### Crystals of three elements and their calculated density, volume per atom and elastic constant C12

Using SIESTA with AM05, we computed the density, volume per atom and elastic constant C12 of 10 crystals of three elements, and the table reports the results.

| crystal | structure | density (g/cm³) | volume per atom (Å³) | C12 (GPa) |
|---|---|---|---|---|
| SrGeN2 | P4/nmm | 5.5 | 14.159 | 170.94 |
| HfRu2Sn | Heusler | 12.8 | 16.218 | 139.93 |
| ZnIn2O4 | spinel | 6.6 | 12.961 | 116.62 |
| CaSnO3 | R-3 | 5.0 | 13.680 | 116.27 |
| Cd2NF | R-3m | 7.4 | 14.435 | 81.46 |
| BaSnO3 | cubic perovskite | 7.0 | 14.375 | 64.47 |
| PbClF | P4/nmm | 7.1 | 20.383 | 45.35 |
| Ga2SbP | P-4m2 | 4.9 | 24.658 | 19.39 |
| HfSF2 | P4/mmm | 5.0 | 20.484 | 11.35 |
| LiBiCl6 | R-3 | 3.6 | 24.520 | 9.86 |

As a rule, though not without exceptions, the crystals with the larger volumes per atom show the lower elastic constants C12. Compared with ZnIn2O4, SrGeN2 has a larger volume per atom (14.159 Å³ versus 12.961 Å³) but an elastic constant C12 that is higher (170.94 GPa versus 116.62 GPa), contrary to the general tendency.

The tendency likewise fails for HfRu2Sn and CaSnO3. At 16.218 Å³, the volume per atom of HfRu2Sn is larger than the 13.680 Å³ of CaSnO3, while its elastic constant C12, at 139.93 GPa, is higher than that of CaSnO3 (116.27 GPa). A similar volume per atom does not imply a similar elastic constant C12, as SrGeN2 and Cd2NF show: 14.159 Å³ and 14.435 Å³ in volume per atom, but 170.94 GPa and 81.46 GPa in elastic constant C12. Of all entries, SrGeN2 shows the highest elastic constant C12 and LiBiCl6 the lowest, at 170.94 GPa and 9.86 GPa respectively.